### Calculated mean nearest-neighbour distance and density for crystals of space group Fd-3m

Calculated values of the mean nearest-neighbour distance and density are reported for 8 crystals of space group Fd-3m. All calculations were performed with VASP 6.6.1 at the r2SCAN level.

\begin{tabular}{lrr}
\hline
crystal & mean nearest-neighbour distance (Å) & density (g/cm³) \\
\hline
In3Te4 & 2.9039 & 5.877 \\
La2AsN & 2.8089 & 6.448 \\
Si3P4 & 2.3148 & 2.902 \\
La2Hf2O7 & 2.1486 & 7.999 \\
Zr3N4 & 2.1365 & 5.732 \\
CsOs2O6 & 2.0554 & 7.649 \\
In2Os2O7 & 2.0481 & 9.402 \\
Cd2Os2O7 & 2.0105 & 8.958 \\
\hline
\end{tabular}

The highest density is found for In2Os2O7 (9.402 g/cm³), the lowest for Si3P4 (2.902 g/cm³). A higher density is generally accompanied by a smaller mean nearest-neighbour distance, although the trend is not strict. An exception is provided by In3Te4 and Si3P4: In3Te4 has the higher density (5.877 g/cm³ against 2.902 g/cm³), yet its mean nearest-neighbour distance is larger (2.9039 Å against 2.3148 Å). A mean density of 8.502 g/cm³ is found for the 4 crystals that contain oxygen, and of 5.240 g/cm³ for the others.